In this section we turn to 8 crystals of space group Cmcm, whose density and mean nearest-neighbour distance were calculated with PET-MAD-S 1.6+D3(BJ) using UPET and are set out in the table below. The mean atomic mass is listed alongside the calculated values, although it follows simply from the composition given by the formula.

| crystal | density (g/cm³) | mean nearest-neighbour distance (Å) | mean atomic mass (u) |
|---|---|---|---|
| CuC2N3 | 2.72 | 1.289 | 21.6 |
| RbBF4 | 2.73 | 1.634 | 28.7 |
| AgC2N3 | 3.54 | 1.336 | 29.0 |
| AuC2N3 | 5.36 | 1.314 | 43.8 |
| SrHfO3 | 7.70 | 2.175 | 62.8 |
| Ta2NiS5 | 6.14 | 2.334 | 72.6 |
| AgBiCl2O | 6.43 | 2.467 | 80.7 |
| CuBiSeCl2 | 6.26 | 2.619 | 84.5 |

The mean nearest-neighbour distance broadly follows the mean atomic mass, so that crystals whose mean atomic mass is higher tend to have a mean nearest-neighbour distance that is larger too. A departure from this tendency is seen for AuC2N3 and RbBF4. Of the two, AuC2N3 has the higher mean atomic mass, 43.8 u compared with 28.7 u, whereas its mean nearest-neighbour distance, 1.314 Å, is smaller than the 1.634 Å of RbBF4. Where a single element is replaced by the next one down its group, the mean nearest-neighbour distance goes up at some steps and down at others, as the series CuC2N3 1.289 Å, AgC2N3 1.336 Å, AuC2N3 1.314 Å shows. The mean nearest-neighbour distances range from 1.289 Å for CuC2N3 up to 2.619 Å for CuBiSeCl2.